The table below lists the formation energy and elastic constant C12 of 8 crystals that contain platinum, all calculated with PBEsol in CP2K.

\begin{tabular}{lrr}
\hline
crystal & formation energy (eV/atom) & C12 (GPa) \\
\hline
PdPt (P4/mmm) & -0.03 & 163.85 \\
PtAs (NiAs type) & -0.22 & 138.37 \\
Zn2Pt (antifluorite) & -0.27 & 116.89 \\
PtSb (NiAs type) & -0.32 & 116.26 \\
Al2Pt (antifluorite) & -0.87 & 112.13 \\
In2Pt (antifluorite) & -0.45 & 89.98 \\
YPtAs (half-Heusler) & -1.13 & 87.74 \\
LiCdPtSn (F-43m) & -0.42 & 87.52 \\
\hline
\end{tabular}

Where the formation energy is higher, the elastic constant C12 is usually higher too. One pair that goes against it is LiCdPtSn and Al2Pt. Although LiCdPtSn has the higher formation energy, −0.42 eV/atom compared with −0.87 eV/atom, its elastic constant C12 of 87.52 GPa is lower than the 112.13 GPa of Al2Pt. At the top stands PdPt, whose elastic constant C12 of 163.85 GPa is the highest in the table. At the other end lies LiCdPtSn, at 87.52 GPa.